The following table gives the calculated linear thermal expansion coefficient at 300 K, heat capacity at 300 K and Debye temperature of 11 crystals that contain yttrium. The calculations were carried out with PET-OMAD-S in UPET.

| crystal | structure | linear thermal expansion at 300 K (×10⁻⁶/K) | isobaric heat capacity at 300 K (J/(K·mol of atoms)) | elastic Debye temperature (K) |
|---|---|---|---|---|
| YCu | CsCl type | 14.4 | 24.8 | 282.69 |
| Y3Ag2Ir | P-3m1 | 12.1 | 24.8 | 240.51 |
| YTlTeS | C2/m | 16.0 | 24.6 | 200.77 |
| YNiBi | half-Heusler | 12.4 | 24.5 | 286.88 |
| Lu3YNi4Sb4 | P-43m | 12.0 | 24.4 | 297.91 |
| NaYS2 | R-3m | 24.0 | 24.2 | 365.69 |
| YMg | CsCl type | 15.6 | 24.2 | 273.43 |
| Na2LiY3S6 | C2/m | 14.6 | 23.6 | 345.94 |
| YTaO4 | P2/c | 8.1 | 19.3 | 441.41 |
| YScP2O8 | I-4m2 | 5.7 | 16.8 | 624.11 |
| YB2C2 | P4/mbm | 6.8 | 14.4 | 832.04 |

The highest Debye temperature in the table is found for YB2C2 (832.04 K), and the lowest Debye temperature for YTlTeS (200.77 K). As a rule, though not without exceptions, the crystals with the higher Debye temperatures are those with the lower heat capacities at 300 K. Comparison of YNiBi with YMg shows a departure from this pattern. The Debye temperature of YNiBi is higher (286.88 K compared with 273.43 K), whereas its heat capacity at 300 K is higher (24.5 J/(K·mol of atoms) compared with 24.2 J/(K·mol of atoms)).